**Lattice parameter a, basal-plane phonon-limited resistivity at 300 K and Poisson's ratio of crystals of space group R3m that contain carbon**

This table presents the lattice parameter a, basal-plane phonon-limited resistivity at 300 K and Poisson's ratio of 14 crystals of space group R3m that contain carbon. The values were computed with PBEsol using the unnamed plane-wave code.

| crystal | a (Å) | basal-plane phonon-limited resistivity at 300 K (μΩ cm) | Poisson's ratio |
|---|---|---|---|
| V2GaC | 2.8842 | 11.4 | 0.210 |
| Ta2GaC | 3.0761 | 11.7 | 0.250 |
| NbAlC | 3.0872 | 14.6 | 0.213 |
| V2GeC | 2.9417 | 17.7 | 0.259 |
| ZrHfC | 3.2780 | 19.2 | 0.266 |
| ZrVWC2 | 3.0924 | 21.3 | 0.257 |
| HfVMoC2 | 3.0873 | 21.7 | 0.254 |
| HfTiC | 3.1661 | 21.9 | 0.259 |
| ZrTiVC2 | 3.0973 | 22.2 | 0.312 |
| TaNbMoC2 | 3.0947 | 27.0 | 0.278 |
| VWPC | 3.0644 | 34.9 | 0.300 |
| TaVMoC2 | 3.0227 | 35.4 | 0.281 |
| Nb3CN | 3.0972 | 40.5 | 0.309 |
| TaVWC2 | 3.0177 | 40.5 | 0.280 |

A higher Poisson's ratio is usually accompanied by a higher basal-plane phonon-limited resistivity at 300 K in this table. An exception is ZrTiVC2 compared with TaVWC2. Its Poisson's ratio is higher: 0.312 versus 0.280. Its basal-plane phonon-limited resistivity at 300 K is lower: 22.2 μΩ cm versus 40.5 μΩ cm. TaNbMoC2 and TaVWC2 have nearly the same Poisson's ratio, 0.278 and 0.280, yet their basal-plane phonon-limited resistivities at 300 K differ clearly, at 27.0 μΩ cm and 40.5 μΩ cm. For the 3 crystals that contain tungsten, the basal-plane phonon-limited resistivity at 300 K averages 32.2 μΩ cm. The other crystals have a mean value of 22.1 μΩ cm.